**Table of mean nearest-neighbour distance, ionisation energy and electron affinity for films with (001) faces that contain phosphorus**

For 11 films with (001) faces that contain phosphorus, the mean nearest-neighbour distance, ionisation energy and electron affinity were calculated with PBEsol using GPAW, and the results are given below.

| crystal | crystal structure | film | mean nearest-neighbour distance (Å) | ionisation energy (eV) | electron affinity (eV) |
|---|---|---|---|---|---|
| Ba5P4(001) | Pnma | 8.4 Å | 2.92 | 2.20 | 1.341 |
| Na3AlP2(001) | Ibam | 9.0 Å | 2.58 | 3.97 | 2.946 |
| Zn3SbP5(001) | – | 14 Å, Sb at the surface | 2.26 | 4.41 | 3.221 |
| Na3PS4(001) | I-43m | 10.4 Å | 2.35 | 5.75 | 3.275 |
| Zn3AsP5(001) | – | 14 Å, As at the surface | 2.24 | 4.78 | 3.466 |
| ZnP2(001) | P4_32_12 | 18.4 Å | 2.23 | 5.01 | 3.665 |
| SrInP(001) | – | 9 Å, In at the surface | 2.69 | 4.71 | 4.582 |
| RhPSe(001) | P2_13 | 11.6 Å | 2.30 | 5.04 | 4.926 |
| PtP2(001) | Pa-3 | 5.7 Å | 2.21 | 5.44 | 4.931 |
| AgP2(001) | P2_1/c | 10.7 Å | 2.26 | 5.18 | 5.117 |
| CuP2(001) | P2_1/c | 13.7 Å | 2.21 | 5.30 | 5.184 |

Of all entries, CuP2(001) has the largest electron affinity, 5.184 eV, and Ba5P4(001) the smallest, 1.341 eV. In this table, ionisation energy and electron affinity tend to rise together. Compare Na3PS4(001) and RhPSe(001): the ionisation energy is 5.75 eV for Na3PS4(001) and 5.04 eV for RhPSe(001), yet the electron affinity of Na3PS4(001), 3.275 eV, is smaller than that of RhPSe(001), 4.926 eV.